The table below lists the maximum atomic spin moment and maximum gap near the Fermi level of 9 point defects in crystals that contain tantalum, all calculated with HSE06@PBE in GPAW. The structures used here were not relaxed with the same method: they had been relaxed with PBEsol beforehand.

```
crystal    crystal structure                             defect  max. spin moment of an atom (μB)  max. gap near the Fermi level (eV)
Li2TaNbO6                 R3          W-doped, cell of 40 atoms                              0.58                                 4.2
YTaO4                   P2/c          W-doped, cell of 24 atoms                              0.66                                 3.5
LaYTa2O8                  P2  Ta interstitial, cell of 25 atoms                              0.36                                 3.3
Li7TaO6                   R3                            16.7% N                              0.26                                 2.8
Ta2O5                   C2/c                               5% N                              0.24                                 2.4
RbTaO3                  C2/m                            8.33% N                              0.25                                 2.4
LiTaO3                   R3c                            4.17% N                              0.26                                 2.3
MgTa2O6               Pmn2_1          P-doped, cell of 36 atoms                              0.23                                 2.0
LaTa3O9                 C2/m          N-doped, cell of 26 atoms                              0.24                                 1.8
```

The maximum gap near the Fermi level is largest for W-doped Li2TaNbO6, at 4.2 eV, and smallest for N-doped LaTa3O9, at 1.8 eV. In most cases, the crystal with the larger maximum gap near the Fermi level also has the larger maximum atomic spin moment. The tendency does not hold for Ta2O5 with 5% N and LiTaO3 with 4.17% N. The maximum gap near the Fermi level of Ta2O5 with 5% N is larger, 2.4 eV against 2.3 eV, but its maximum atomic spin moment, 0.24 μB, is smaller than that of LiTaO3 with 4.17% N, 0.26 μB.